# Films with (10-10) faces: surface energy and work function

For 11 films with (10-10) faces, we calculated the surface energy and work function with LDA in GPAW, and the results are collected in the table below.

\begin{tabular}{lrrrr}
\hline
crystal & crystal structure & film & surface energy (J/m²) & work function (eV) \\
\hline
Hf3CN2(10-10) & P-3m1 & 5.5 Å & 3.4 & 4.03 \\
TaVC2(10-10) & R-3m & 4.4 Å & 4.1 & 4.36 \\
LiAuSn2(10-10) & P-3m1 & 7.4 Å & 0.7 & 3.77 \\
CuPtSn2(10-10) & P-3m1 & 14.1 Å & 1.1 & 4.60 \\
WMo2(10-10) & CdI2 type & 11.5 Å & 3.5 & 4.37 \\
Nb2GaC(10-10) & P6\_3/mmc & 8.0 Å & 3.1 & 4.43 \\
MgAg(10-10) & R-3m & 5.2 Å & 0.9 & 4.00 \\
TiWC2(10-10) & R-3m & 5.2 Å & 3.8 & 4.63 \\
CuO(10-10) & wurtzite & 8.1 Å & 0.8 & 6.08 \\
Ru(10-10) & hcp & 7.0 Å & 3.5 & 5.18 \\
Co2NiSi6(10-10) & P-3m1 & 9.7 Å & 2.3 & 5.18 \\
\hline
\end{tabular}

Within this set, the surface energy shows no evident dependence on the work function.